For 9 crystals that contain oxygen, the Young's modulus and bulk modulus were calculated with AM05 using SIESTA 5.4.2, and the results are collected below.

```
crystal,Young's modulus (GPa),bulk modulus (GPa)
SiCO4 (F-43m),162,171.5
MgO (rock salt),289,142.3
MgZnO2 (P3m1),113,128.3
Mg2ZnCdO4 (Pm),95,119.2
Mg2TiSiO6 (Cm),156,112.1
LiNbO3 (R3c),157,104.9
PbO (rock salt),106,92.5
Bi2SeO2 (I4/mmm),93,84.0
Mg2SiSnO6 (Cm),106,82.2
```

In most cases, the higher the Young's modulus, the higher the bulk modulus. LiNbO3 runs against this trend: its Young's modulus is higher than that of MgZnO2 (157 GPa against 113 GPa), yet its bulk modulus is lower (104.9 GPa against 128.3 GPa). Values of bulk modulus range from 82.2 GPa for Mg2SiSnO6 to 171.5 GPa for SiCO4.